## Table of formation energy, elastic constant C11 and shear modulus for crystals of three elements

This table lists formation energy, elastic constant C11 and shear modulus for 17 crystals of three elements. All values were calculated with PET-OMat-S in UPET.

| crystal | formation energy (eV/atom) | C11 (GPa) | shear modulus (GPa) |
|---|---|---|---|
| TlFe3S3 (P6_3/m) | −0.37 | 19.0 | 8.9 |
| LiYS2 (I-42d) | −1.68 | 33.2 | 7.1 |
| Li2AgSn (Heusler) | −0.32 | 47.9 | 17.8 |
| WSBr (F-43m) | −0.62 | 75.1 | 27.9 |
| Cu2Ag7Sn3 (P3m1) | 0.12 | 84.4 | 6.7 |
| Zn3Cd3P4 (P-43m) | 0.07 | 90.5 | 17.0 |
| CoNi2Sn6 (I4/mmm) | −0.14 | 116.2 | 28.9 |
| AlNiAg (I4mm) | −0.24 | 148.2 | 42.1 |
| Co3Ge2Se2 (R-3m) | −0.10 | 166.1 | 52.9 |
| GaBP2 (P3m1) | −0.14 | 183.4 | 74.2 |
| Ru4BiP (P4mm) | 0.25 | 189.9 | 36.6 |
| LuCo3Ag2 (P6/mmm) | 0.09 | 204.2 | 54.0 |
| Co2Ni3Cu3 (P-4m2) | 0.09 | 229.7 | 73.0 |
| Zn2AlPt3 (P4/mmm) | −0.73 | 289.0 | 62.5 |
| Mn2ReSi (Heusler) | −0.17 | 346.9 | 85.7 |
| NbRu6Mo (P4/mmm) | −0.06 | 375.6 | 126.7 |
| CoNiMo6 (Pm-3) | 0.04 | 411.3 | 91.3 |

Crystals with a higher elastic constant C11 mostly have a higher shear modulus as well. Cu2Ag7Sn3 and TlFe3S3 are one exception to this. The elastic constant C11 of Cu2Ag7Sn3 is higher (84.4 GPa against 19.0 GPa). Its shear modulus is lower (6.7 GPa against 8.9 GPa). The mean elastic constant C11 is 42.4 GPa for the 3 crystals that contain sulfur. For the remaining crystals it is 205.9 GPa. The elastic constant C11 ranges from 19.0 GPa for TlFe3S3 to 411.3 GPa for CoNiMo6.